### Calculated electron affinity and minimum direct gap of films with (11-20) faces

Here we compare 12 films with (11-20) faces by their electron affinity and minimum direct gap. The values are not measured but calculated, with AM05 in SIESTA 5.4.2. The geometries were not relaxed with the method used here but beforehand with PBE.

```
crystal            crystal structure             film  electron affinity (eV)  minimum direct gap (eV)
Ga2BiP(11-20)                    R3m            8.4 Å                   3.550                      0.8
Al2GaP3(11-20)                  P3m1            5.8 Å                   4.941                      0.5
Ga3SbAs2(11-20)                 P3m1            6.3 Å                   4.456                      0.6
AlInAs2(11-20)                   R3m            4.2 Å                   3.454                      1.9
Mg4CdSe5(11-20)                  R3m            6.4 Å                   3.280                      2.4
Al2In3P5(11-20)                  R3m            6.1 Å                   4.612                      0.7
Si2GeSn(11-20)                  P3m1  4.1 Å, H-capped                   2.728                      2.8
CsMgCl3(11-20)              P6_3/mmc           14.9 Å                   1.530                      5.0
Cd4SeS3(11-20)                  P3m1            6.4 Å                   3.870                      2.1
Ga2InSbAs2(11-20)               P3m1            4.3 Å                   3.550                      1.7
MgCdSe2(11-20)                  P3m1            6.5 Å                   3.612                      2.4
Al5As3P2(11-20)                  R3m            4.0 Å                   3.558                      2.2
```

- There is a tendency for minimum direct gap and electron affinity to run in opposite directions: a larger minimum direct gap generally comes with a smaller electron affinity.
- An exception is MgCdSe2(11-20): its minimum direct gap is larger than that of AlInAs2(11-20) (2.4 eV against 1.9 eV), yet its electron affinity is larger (3.612 eV against 3.454 eV).
- Another counter-example is provided by Cd4SeS3(11-20) and Ga2BiP(11-20). Of the two, Cd4SeS3(11-20) has the larger minimum direct gap (2.1 eV against 0.8 eV), but its electron affinity (3.870 eV) is larger than that of Ga2BiP(11-20) (3.550 eV).
- The largest electron affinity in the table belongs to Al2GaP3(11-20), at 4.941 eV, and the smallest to CsMgCl3(11-20), at 1.530 eV.
- If we separate the 3 crystals that contain magnesium from the rest, we find a mean electron affinity of 2.807 eV for them and of 3.858 eV for the others.